**Calculated Fermi velocity and density of states near the Fermi level of crystals that contain arsenic**

The Fermi velocity and density of states near the Fermi level of 6 crystals that contain arsenic were calculated with SCAN in GPAW, and the results are collected in the following table. The calculations were done on structures relaxed beforehand with a separate method, r2SCAN. The mean atomic mass is fixed by the formula, so it is not among the calculated results.

```
crystal  structure  mean atomic mass (u)  mean Fermi velocity (×10⁵ m/s)  DOS within 0.2 eV of the Fermi level (states/eV per atom)
AlSbAs2      P-4m2                  74.6                           5.339                                                        0.3
GaAs     rock salt                  72.3                           9.719                                                        0.5
InAs     rock salt                  94.9                           8.317                                                        0.5
WAs         I4_1md                 129.4                           4.285                                                        0.6
MoAs        I4_1md                  85.4                           3.670                                                        0.6
TaAs     rock salt                 127.9                           6.522                                                        0.8
```

Of all the crystals in the table, TaAs has the highest density of states near the Fermi level, 0.8 states/eV per atom, and AlSbAs2 the lowest, 0.3 states/eV per atom. As a rule, though not without exceptions, a higher mean atomic mass goes together with a higher density of states near the Fermi level in this table.

AlSbAs2 and GaAs go against this tendency. AlSbAs2 has the higher mean atomic mass (74.6 u against 72.3 u), yet its density of states near the Fermi level is lower: 0.3 states/eV per atom against 0.5 states/eV per atom. Although the mean atomic mass of WAs (129.4 u) is close to that of TaAs (127.9 u), the two crystals differ clearly in density of states near the Fermi level, with 0.6 states/eV per atom and 0.8 states/eV per atom.